# Crystals that contain fluorine: Young's modulus and transverse speed of sound

Below are Young's modulus and transverse speed of sound for 17 crystals that contain fluorine. These are calculated values, obtained with SevenNet-0 in SevenNet.

| crystal | Young's modulus (GPa) | transverse speed of sound (km/s) |
|---|---|---|
| Cs2ScInF6 (Fm-3m) | 31.46 | 1.6 |
| NaPF6 (R-3) | 22.56 | 1.9 |
| HfNF (Pmn2_1) | 136.09 | 2.5 |
| Mg3CdH6F2 (Amm2) | 59.23 | 2.9 |
| MnZnCo2F8 (Pm) | 70.37 | 2.5 |
| RbF (rock salt) | 32.42 | 1.8 |
| Ge2OF5 (C2/m) | 62.65 | 2.3 |
| Sr2ClF3 (R3m) | 51.42 | 2.3 |
| AlGa2F9 (P-3m1) | 149.10 | 4.1 |
| LiTlF4 (R-3m) | 38.39 | 1.5 |
| Sr2TiN2F2 (I4/mmm) | 105.68 | 3.0 |
| RbNaBeF4 (P6_3) | 26.22 | 1.9 |
| CdSnF4 (R-3m) | 45.05 | 1.7 |
| Rb3NaMg4F12 (Im-3m) | 95.06 | 3.2 |
| CdF2 (fluorite) | 54.36 | 1.8 |
| Rb4ClF3 (Pm-3m) | 28.67 | 1.9 |
| NaNiF3 (cubic perovskite) | 82.90 | 3.0 |

Crystals with a higher Young's modulus mostly have a higher transverse speed of sound as well. The tendency does not hold for LiTlF4 and NaPF6. Here LiTlF4 has the higher Young's modulus, 38.39 GPa against 22.56 GPa, but a lower transverse speed of sound, 1.5 km/s against 1.9 km/s.

CdSnF4 and RbNaBeF4 also break the trend. The Young's modulus is higher for CdSnF4: 45.05 GPa against 26.22 GPa. The transverse speed of sound of CdSnF4 is nevertheless lower than that of RbNaBeF4, at 1.7 km/s against 1.9 km/s. The highest Young's modulus is found for AlGa2F9, with 149.10 GPa. The lowest is found for NaPF6, with 22.56 GPa.